VASP 6.6.1 was used to compute the mean nearest-neighbour distance, density and formation energy of 6 crystals of space group P6_3/mmc that contain aluminium with PBE. The table collects the results. One column needs no calculation. The mean atomic mass comes straight from the formula. Volumes from PBE tend to be a little too large. As a result, the densities come out slightly low.

```
crystal   mean nearest-neighbour distance (Å)  density (g/cm³)  mean atomic mass (u)  formation energy (eV/atom)
YAl3                                    2.848              3.6                 42.46                     -0.4454
Ti3Al                                   2.829              4.2                 42.65                     -0.2824
Ti3AlGe2                                2.586              4.8                 52.64                     -0.2836
YAlCo3Si                                2.457              6.3                 53.46                     -0.5500
Ti4AlC3                                 2.203              4.4                 31.81                     -0.8382
Ta2Al3C4                                2.060              8.0                 54.54                     -0.3075
```

There is a clear trend. A higher density tends to come with a smaller mean nearest-neighbour distance. A few crystals may break it. The tendency does not hold for Ti3AlGe2 and Ti4AlC3. With 4.8 g/cm³ against 4.4 g/cm³, Ti3AlGe2 has the higher density, but with 2.586 Å against 2.203 Å, its mean nearest-neighbour distance is larger.